Calculated volume per atom and elastic constant C33 for crystals that contain tellurium

What follows is a table of 10 crystals that contain tellurium. The volume per atom and elastic constant C33 in it were calculated at the PET-MAD-S 1.6 level with UPET.

```
crystal,volume per atom (Å³),C33 (GPa)
Tl3SbTe3 (R3m),37.2,31.17
NaIn3Sb2Te2 (P-4m2),36.7,43.87
Ba2ZrHfTe6 (P-3m1),34.7,59.41
Mg2TeS (P3m1),27.8,72.59
Cd4TeS3 (P3m1),27.5,82.06
MgSnTeSe (P4/mmm),26.9,98.61
NaAuTe (P6_3/mmc),26.8,31.20
Zn5Te4S (R3m),26.7,99.08
Nb3Te4 (P6_3/m),26.5,114.07
ScCuTe2 (R-3m),24.4,96.33
```

As a rough rule, crystals with a higher elastic constant C33 here tend to have a smaller volume per atom, though not in every case. For Mg2TeS and NaAuTe, the elastic constant C33 is 72.59 GPa and 31.20 GPa, and the volume per atom is 27.8 Å³ and 26.8 Å³. Here the crystal with the higher elastic constant C33 has the larger volume per atom, against the tendency. The highest elastic constant C33 in the table belongs to Nb3Te4 (114.07 GPa). The lowest belongs to Tl3SbTe3 (31.17 GPa).